### Volume per atom and band gap of crystals of space group Cmcm that contain tellurium

The table lists volume per atom and band gap for 11 crystals of space group Cmcm that contain tellurium, calculated with PBE in VASP.

| crystal | volume per atom (Å³) | band gap (eV) |
|---|---|---|
| CsYCdTe3 | 39.1 | 1.6 |
| CsYCdTe2Se | 36.4 | 1.5 |
| CsCaYTe3 | 42.3 | 1.5 |
| RbCaYTe3 | 40.5 | 1.4 |
| Ga2Tl2Te3Se | 31.3 | 0.6 |
| SrCdTeO | 25.2 | 0.3 |
| AlIn3Te4 | 33.3 | 0.2 |
| MoTeO6 | 13.9 | 0.2 |
| SrHgTeO | 29.4 | 0.2 |
| AuTe2Cl | 28.3 | 0.0 |
| GaIn3Te4 | 32.9 | 0.0 |

- Of all entries, CsCaYTe3 has the largest volume per atom, 42.3 Å³, and MoTeO6 the smallest, 13.9 Å³.
- Crystals with a larger band gap mostly have a larger volume per atom as well.
- SrCdTeO and GaIn3Te4 deviate from this tendency. SrCdTeO has the larger band gap of the two (0.3 eV against 0.0 eV), yet its volume per atom is smaller than that of GaIn3Te4 (25.2 Å³ against 32.9 Å³).
- Mean volume per atom: 22.8 Å³ for the 3 crystals that contain oxygen, 35.5 Å³ for the remaining crystals.

PBE usually gives volumes slightly larger than measured, and so densities slightly too low.